The volume per atom and density were calculated for 17 crystals of space group Fmmm. The method is PBE. The program is the unnamed code. The calculations do not give the mean atomic mass. The formula does.

```
crystal   volume per atom (Å³)  density (g/cm³)  mean atomic mass (u)
Co                        11.6              8.4                 58.93
SiC2                      12.2              2.4                 17.37
Cu                        12.6              8.4                 63.55
CrMo2Ge6                  15.0              8.4                 75.52
P                         15.0              3.4                 30.97
Pd                        16.1             11.0                106.42
Pt                        16.3             19.9                195.08
WC                        16.3             10.0                 97.93
Be2CdS                    17.1              4.0                 40.62
Ta2W                      17.4             17.3                181.91
Nb                        18.1              8.5                 92.91
Au                        18.8             17.4                196.97
Ge                        19.5              6.2                 72.63
Al3Ir2                    20.3              7.6                 93.08
Mg                        23.0              1.8                 24.30
Hg2Se                     27.0              9.8                160.05
CsSi4Sb2                  28.5              4.1                 69.82
```

The density is highest for Pt (19.9 g/cm³) and lowest for Mg (1.8 g/cm³). Crystals with a higher mean atomic mass mostly have a higher density.

Ge is an exception. Its mean atomic mass is higher than that of Co (72.63 u against 58.93 u). But its density is lower: 6.2 g/cm³ against 8.4 g/cm³. Why is Ge less dense than Co although its atoms are heavier? Its atoms take more room: 19.5 Å³ against 11.6 Å³. Density is mean atomic mass over volume per atom, so this decides it.